The minimum optical phonon frequency, Young's modulus and Debye temperature of 8 crystals that contain tellurium were determined by MACE-MPA-0 calculations in MACE 0.3.16 and are presented below.

| crystal | structure | min. optical phonon at Γ (cm⁻¹) | Young's modulus (GPa) | elastic Debye temperature (K) |
|---|---|---|---|---|
| Sr2CuTeO6 | Fm-3m | -133 | 120 | 393.1 |
| Ge3Sn2Te5 | C2/m | -54 | 64 | 217.4 |
| Mg8Te3Se2S3 | Pm | 39 | 45 | 257.4 |
| Mn2TeSe | R3m | 40 | 38 | 192.2 |
| Mg2GaCuTe4 | I-42m | 55 | 42 | 197.2 |
| Sr2CaTe3 | P-3m1 | 61 | 54 | 218.8 |
| CrIn2TeO8 | Cmmm | 86 | 171 | 474.1 |
| Al2TeC | I-42d | 86 | 108 | 391.4 |

A higher Young's modulus is, for the most part, accompanied by a higher Debye temperature. One departure from the trend concerns Ge3Sn2Te5 and Mg8Te3Se2S3: the Young's modulus of Ge3Sn2Te5 is higher (64 GPa versus 45 GPa), yet its Debye temperature (217.4 K) is lower than that of Mg8Te3Se2S3 (257.4 K). Among the crystals considered, CrIn2TeO8 has the highest Debye temperature (474.1 K), while Mn2TeSe has the lowest (192.2 K). In the phonon table, negative frequencies denote imaginary modes, which indicate that the structure is not dynamically stable in this form.